The table below gives calculated density, formation energy and mean nearest-neighbour distance for 13 crystals of space group P2/m that contain selenium, obtained with r2SCAN+D3(BJ) as implemented in VASP. Mean atomic mass depends only on the formula, so it is listed as given rather than computed.

```
crystal,density (g/cm³),mean atomic mass (u),formation energy (eV/atom),mean nearest-neighbour distance (Å)
ZrHfTaNbSe8,6.939,97.94,-1.22,2.6159
Zr2HfTaSe8,6.653,97.80,-1.39,2.6394
Pt2Se3S,8.863,109.86,-0.46,2.4594
Hf2TeSeS2,6.781,104.61,-1.56,2.6113
ZrHfSe4,6.407,97.60,-1.57,2.6672
Sb4Te3Se3,6.142,110.68,-0.19,2.8671
GeSn3Se8,5.764,88.38,-0.36,2.6483
ZrHfTi2Se8,5.850,83.10,-1.42,2.6109
ZrHfNb2Se8,6.433,90.61,-1.22,2.6200
ZrHf2TaSe8,7.183,105.08,-1.38,2.6378
TaPt2SnSe8,7.906,110.13,-0.48,2.5572
ZrPtSe4,7.128,100.36,-0.91,2.5737
Zr2TeSeS2,4.859,75.52,-1.57,2.6407
```

Sb4Te3Se3 has the largest mean nearest-neighbour distance of all entries, at 2.8671 Å. At the other end is Pt2Se3S, with 2.4594 Å. Crystals with a larger mean nearest-neighbour distance generally have a lower density, although the pattern is not without exceptions. Zr2HfTaSe8 and ZrHfTi2Se8 go against this tendency. The mean nearest-neighbour distance of Zr2HfTaSe8 is larger (2.6394 Å compared with 2.6109 Å), but its density, at 6.653 g/cm³, is higher than the 5.850 g/cm³ of ZrHfTi2Se8. Sb4Te3Se3 and Zr2TeSeS2 also run against the trend. At 2.8671 Å, the mean nearest-neighbour distance of Sb4Te3Se3 is larger than that of Zr2TeSeS2, which is 2.6407 Å. Even so, Sb4Te3Se3 has the higher density: 6.142 g/cm³, compared with 4.859 g/cm³ for Zr2TeSeS2. For ZrHf2TaSe8 and Zr2TeSeS2, the mean nearest-neighbour distance is much the same, 2.6378 Å as against 2.6407 Å. The density is not: 7.183 g/cm³ for ZrHf2TaSe8 and 4.859 g/cm³ for Zr2TeSeS2.